# Effective electron mass, effective hole mass and band gap of crystals that contain carbon

Below are 9 crystals that contain carbon with their effective electron mass, effective hole mass and band gap, calculated with TPSS using Quantum ESPRESSO. The crystal structures were relaxed beforehand with r2SCAN. Unlike the other columns, the mean atomic mass needs no calculation. The formula gives it.

| crystal | structure | electron mass (mₑ) | mean atomic mass (u) | hole mass (mₑ) | band gap (eV) |
|---|---|---|---|---|---|
| SrCaC2O6 | Pmc2_1 | 2.65 | 24.77 | 3.98 | 5.163 |
| SrMgC2O6 | Pmc2_1 | 2.01 | 23.19 | 2.40 | 4.627 |
| MgCN2 | R-3m | 0.96 | 16.08 | 1.19 | 3.982 |
| CaCN2 | R-3m | 0.62 | 20.03 | 0.87 | 3.992 |
| BeAl2C2 | P-3m1 | 0.37 | 17.40 | 0.52 | 1.104 |
| CaAl2C2 | P-3m1 | 0.38 | 23.61 | 0.48 | 0.832 |
| HfSiC2 | P6_3mc | 0.32 | 57.65 | 0.43 | 1.108 |
| Be2C | antifluorite | 0.29 | 10.01 | 0.31 | 1.076 |
| ZrSiC2 | P6_3mc | 0.23 | 35.83 | 0.24 | 0.745 |

By band gap, SrCaC2O6 comes out on top with 5.163 eV and ZrSiC2 at the bottom with 0.745 eV. Ordering the crystals by rising effective hole mass puts them roughly in order of rising band gap too. MgCN2 and CaCN2 go against this. MgCN2 has the larger effective hole mass (1.19 mₑ against 0.87 mₑ), yet its band gap is smaller (3.982 eV against 3.992 eV).